### Band gap and volume per atom of crystals that contain calcium

The table below gives the calculated band gap and volume per atom of 12 crystals that contain calcium, obtained with PBE+D3 in Quantum ESPRESSO 7.5.

```
crystal,band gap (eV),volume per atom (Å³)
CaLa (P4/nmm),0.000,38.0
CaLa (P4/mmm),0.000,37.7
CaTe (rock salt),1.440,31.8
Ca3PCl3 (Pm-3m),1.792,25.9
CaCd2As2 (P-3m1),0.319,23.8
Ca3AsN (Pm-3m),0.689,21.0
CaHBr (P4/nmm),3.994,19.6
K2CaC2O6 (R-3m),4.485,14.1
CaSiO3 (R-3c),3.703,14.0
Ca2SiCO6 (R32),3.874,13.3
CaCO3 (R-3c),5.078,12.5
CaCdC2O6 (R-3),3.451,12.2
```

Of these crystals, CaLa (P4/nmm) has the largest volume per atom, at 38.0 Å³, whilst CaCdC2O6 has the smallest volume per atom, at 12.2 Å³. Crystals with a larger band gap tend to have a smaller volume per atom. One exception is K2CaC2O6, whose band gap of 4.485 eV is larger than the 3.451 eV of CaCdC2O6, whilst its volume per atom, 14.1 Å³, is larger than 12.2 Å³. Averaged over the 5 crystals that contain oxygen, the volume per atom is 13.2 Å³. For the others it is 28.3 Å³.